## Volume per atom and maximum zone-centre phonon frequency without LO shift for a set of crystals of space group I4/m

Please find below the volume per atom and maximum zone-centre phonon frequency without LO shift of 9 crystals of space group I4/m, which I calculated with PET-OMat-S in UPET. I should add that the mean atomic mass comes from the formula, not from the calculations. Calculations of this kind do not show whether all of these crystals can actually be made, and some of them exist only on paper.

```
crystal    volume per atom (Å³)  max. phonon at Γ, no LO shift (cm⁻¹)  mean atomic mass (u)
Nb5S4                    17.529                                   361                 65.86
Li6NCl3                  15.766                                   671                 16.20
Ca2VBiO6                 13.447                                   734                 43.61
CuWPb2O6                 13.301                                   797                 75.78
La2ScAlO6                12.258                                   718                 44.58
Ca2VSbO6                 12.214                                   721                 34.89
Sc4GaN5                  11.257                                   553                 31.96
Ca2VAsO6                 11.196                                   712                 30.20
HfTi4N5                  10.097                                   598                 44.00
```

In this table, the maximum zone-centre phonon frequency without LO shift and the mean atomic mass do not appear to be related in any clear way. Of the crystals in the table, CuWPb2O6 has the highest maximum zone-centre phonon frequency without LO shift, at 797 cm⁻¹, and Nb5S4 has the lowest maximum zone-centre phonon frequency without LO shift, at 361 cm⁻¹.